### Crystals that contain lead: calculated effective electron mass and band gap

The table lists the effective electron mass and band gap of 12 crystals that contain lead, as calculated with r2SCAN in VASP.

| crystal | structure | electron mass (mₑ) | band gap (eV) |
|---|---|---|---|
| PbCl2 | P4_2/mnm | 0.6 | 3.5 |
| WMoPb2O8 | I-4 | 1.3 | 3.2 |
| ZrSn2Pb3O9 | Amm2 | 0.5 | 3.1 |
| SnPbCl2F2 | P4mm | 0.4 | 2.9 |
| PbTiO3 | I4/m | 1.1 | 2.6 |
| CaWPb2O6 | I4/m | 0.9 | 2.4 |
| SnPbO3 | Amm2 | 0.3 | 1.9 |
| PbH2 | P4_12_12 | 0.4 | 1.7 |
| NaPbI3 | cubic perovskite | 0.2 | 1.7 |
| Si2SnPbO8 | Pm | 0.3 | 1.4 |
| ZnPbS2 | R3m | 0.3 | 1.2 |
| Ag2SnPbO4 | P-6m2 | 0.4 | 0.4 |

A tendency is seen for the effective electron mass to rise with the band gap: a larger band gap mostly goes with a larger effective electron mass. One exception is given by NaPbI3, whose band gap (1.7 eV) is larger than that of Ag2SnPbO4 (0.4 eV) while its effective electron mass (0.2 mₑ) is smaller than that of Ag2SnPbO4 (0.4 mₑ).